# Band gaps for a set of crystals that contain indium

Listed here are band gaps for 10 crystals that contain indium. They were obtained from calculations with VASP at the G0W0@PBEsol level. All calculations used geometries relaxed beforehand with LDA. Mean atomic masses in the table are derived from the formulae, not from the calculations.

| crystal | structure | band gap (eV) | mean atomic mass (u) |
|---|---|---|---|
| GaIn2N3 | P-3m1 | 1.315 | 57 |
| InAlN2 | R-3m | 3.174 | 42 |
| GaInN2 | P-4m2 | 1.138 | 53 |
| Sc3InN4 | Cmmm | 1.727 | 38 |
| In3BN4 | P3m1 | 0.736 | 51 |
| GaInCu2O4 | P2/m | 1.856 | 47 |
| In2Si2O7 | C2/m | 5.255 | 36 |
| AlGa2InO6 | R3 | 4.836 | 38 |
| YAlIn2N4 | P2/m | 1.066 | 50 |
| In2Ge2O7 | C2/m | 4.035 | 44 |

The largest band gap in the table belongs to In2Si2O7 (5.255 eV), the smallest to In3BN4 (0.736 eV). In general, the band gap is smaller where the mean atomic mass is higher. The relation is a tendency, not a rule. The tendency does not hold for In2Ge2O7 compared with Sc3InN4. With a higher mean atomic mass (44 u, against 38 u for Sc3InN4), In2Ge2O7 has a larger band gap, 4.035 eV against 1.727 eV.